Calculated formation energy, net spin moment per atom and volume per atom of crystals of three elements

The 8 crystals of three elements in the table were treated with PBEsol in VASP 6.6.1, and their formation energy, net spin moment per atom and volume per atom are given as calculated.

| crystal | formation energy (eV/atom) | net moment per atom (μB) | volume per atom (Å³) |
|---|---|---|---|
| MnZnTe2 (R-3m) | −0.067 | 0.9 | 22.1 |
| VAlSe3 (R32) | −0.703 | 0.4 | 19.8 |
| MnAlPb (P4/nmm) | 0.136 | 0.7 | 18.2 |
| CrCoSn2 (P2/m) | 0.026 | 0.6 | 17.6 |
| FeCo8Ni (P3m1) | 0.018 | 1.5 | 10.4 |
| Ni3TeO6 (R3) | −0.891 | 0.2 | 10.2 |
| NaMnH3 (cubic perovskite) | 0.051 | 0.0 | 10.1 |
| TiVO4 (Pc) | −2.783 | 0.2 | 10.1 |

Ordered by net spin moment per atom, the crystals fall roughly into the same order of volume per atom. FeCo8Ni is an exception: its net spin moment per atom is larger than that of VAlSe3 (1.5 μB against 0.4 μB), yet its volume per atom is smaller (10.4 Å³ against 19.8 Å³).